# Computed elastic constant C13, elastic constant C44, mean nearest-neighbour distance and minimum optical phonon frequency of selected crystals that contain lanthanum

For 10 crystals that contain lanthanum, the elastic constant C13, elastic constant C44, mean nearest-neighbour distance and minimum optical phonon frequency were calculated with PET-MAD-S 1.6 using UPET 0.3.1, and the results are given below.

| crystal | C13 (GPa) | C44 (GPa) | mean nearest-neighbour distance (Å) | min. optical phonon at Γ (cm⁻¹) |
|---|---|---|---|---|
| LaAl3Pt (I4mm) | 64 | 42.6 | 2.62 | 73 |
| La2TiMoN4 (P-6m2) | 119 | 96.3 | 2.27 | 77 |
| LaYSi (I4/mmm) | 46 | 21.9 | 3.08 | 61 |
| LaLuV2O8 (I-4m2) | 72 | 39.9 | 1.82 | 52 |
| LaAg3B2 (P6/mmm) | 91 | 59.7 | 2.49 | 88 |
| LaZn3Si2 (P6/mmm) | 61 | 21.5 | 2.67 | 67 |
| LaGa3Au (I-4m2) | 61 | 29.0 | 2.70 | 26 |
| La2GaAu4Sb (R-3m) | 67 | 1.0 | 2.91 | 18 |
| La2CdPd4Pb (P-3m1) | 60 | 25.2 | 2.88 | 48 |
| La2Au2GePb (P3m1) | 55 | 34.8 | 2.90 | 41 |

The mean nearest-neighbour distance and the elastic constant C44 tend to move in opposite directions: a larger mean nearest-neighbour distance usually goes with a lower elastic constant C44. The tendency does not hold for La2Au2GePb and LaZn3Si2. Although the mean nearest-neighbour distance of La2Au2GePb is larger (2.90 Å against 2.67 Å), its elastic constant C44 is higher (34.8 GPa against 21.5 GPa).

LaAg3B2 and LaLuV2O8 form another exception: LaAg3B2 has the larger mean nearest-neighbour distance (2.49 Å against 1.82 Å), but its elastic constant C44 of 59.7 GPa is higher than the 39.9 GPa of LaLuV2O8. La2TiMoN4 has the highest elastic constant C44 in the table, 96.3 GPa, and La2GaAu4Sb has the lowest, 1.0 GPa.